This table contains density, minimum optical phonon frequency and maximum zone-centre phonon frequency without LO shift of 8 crystals that contain iron. The values come from PBEsol calculations run in GPAW.

| crystal | density (g/cm³) | min. optical phonon at Γ (cm⁻¹) | max. phonon at Γ, no LO shift (cm⁻¹) |
|---|---|---|---|
| FeSi2 (P4/mmm) | 5.03 | 229 | 553.0 |
| FeS2 (Pnnm) | 5.07 | 209 | 482.3 |
| VFeSi (half-Heusler) | 5.67 | 245 | 344.4 |
| FeB2 (P6/mmm) | 6.03 | 312 | 809.1 |
| MnFeGe4 (I422) | 7.95 | 143 | 334.2 |
| FeNi3 (Cu3Au type) | 9.02 | 212 | 289.9 |
| MnFeNi (P3m1) | 9.13 | 126 | 352.0 |
| VFeBi (half-Heusler) | 10.40 | 194 | 255.9 |

VFeBi has the highest density, at 10.40 g/cm³. FeSi2 has the lowest, at 5.03 g/cm³. Where the density is higher, the maximum zone-centre phonon frequency without LO shift is usually lower. FeB2 and FeS2 do not follow this tendency. FeB2 has the higher density (6.03 g/cm³ against 5.07 g/cm³), but its maximum zone-centre phonon frequency without LO shift is higher (809.1 cm⁻¹ against 482.3 cm⁻¹).